The table below lists the lattice parameter a, longitudinal speed of sound and bulk modulus of 10 crystals with the Heusler structure, all calculated with PET-OMAD-S in UPET.

```
crystal  a (Å)  longitudinal speed of sound (km/s)  bulk modulus (GPa)
YAlAg2    6.74                                 3.9                  87
LuInCu2   6.47                                 3.8                  95
TaNbMo2   6.39                                 4.9                 208
LuTiRu2   6.33                                 4.7                 168
ScGaPd2   6.29                                 4.4                 134
TiNbRu2   6.19                                 5.8                 225
TiInCu2   6.16                                 4.7                 125
ScAlCu2   6.13                                 5.4                 107
VInFe2    5.89                                 5.9                 212
Al2NiRu   5.83                                 6.5                 183
```

The table showed a tendency for the bulk modulus to be higher in crystals whose longitudinal speed of sound was higher. One case ran the other way: ScAlCu2, with the higher longitudinal speed of sound (5.4 km/s against 4.7 km/s for LuTiRu2), had a bulk modulus of 107 GPa, lower than the 168 GPa of LuTiRu2. For the 3 crystals that contain copper, the mean bulk modulus came to 109 GPa. For the remaining crystals it came to 174 GPa.